We calculated the mean nearest-neighbour distance and density of states near the Fermi level of 18 crystals of three elements with PBEsol, using GPAW 26.7.0, and collect the results here.

```
crystal   structure  mean nearest-neighbour distance (Å)  DOS within 0.2 eV of the Fermi level (states/eV per atom)
ZnCdTe2        R-3m                                2.876                                                       0.46
Rb2SbCl6      Fm-3m                                2.744                                                       0.35
ZrCu2Pd      P4/mmm                                2.684                                                       0.80
Zn2HgSe3       Immm                                2.625                                                       0.37
Nb6AlGa        Pm-3                                2.612                                                       1.39
TiPtSi2        Pmmm                                2.602                                                       0.54
TiCuRu2      P4/mmm                                2.578                                                       1.15
AlNi2W      Heusler                                2.535                                                       0.65
Ti2SiGe      Pmc2_1                                2.512                                                       0.29
HfTa3Si4         Pm                                2.511                                                       0.50
NbMnGe        P-62m                                2.481                                                       0.67
Zn2Fe3Au      P-3m1                                2.478                                                       0.64
LiRuP         P-62m                                2.376                                                       0.28
TaGe2B          R3m                                2.371                                                       0.30
TaNb3N4        Pmmm                                2.174                                                       0.42
CaRh2O6       P-31m                                1.989                                                       0.82
Cr3GaB4        Pmmm                                1.950                                                       0.56
TiBO3          R-3c                                1.518                                                       0.63
```

Of all the crystals listed, Nb6AlGa has the highest density of states near the Fermi level (1.39 states/eV per atom) and LiRuP the lowest (0.28 states/eV per atom). The density of states near the Fermi level and the mean nearest-neighbour distance do not show any clear connection across these crystals. The 3 crystals that contain niobium have a mean density of states near the Fermi level of 0.83 states/eV per atom, and the others one of 0.56 states/eV per atom. For Zn2Fe3Au and TiBO3, the density of states near the Fermi level hardly differs (0.64 states/eV per atom against 0.63 states/eV per atom), whereas the mean nearest-neighbour distance does (2.478 Å against 1.518 Å).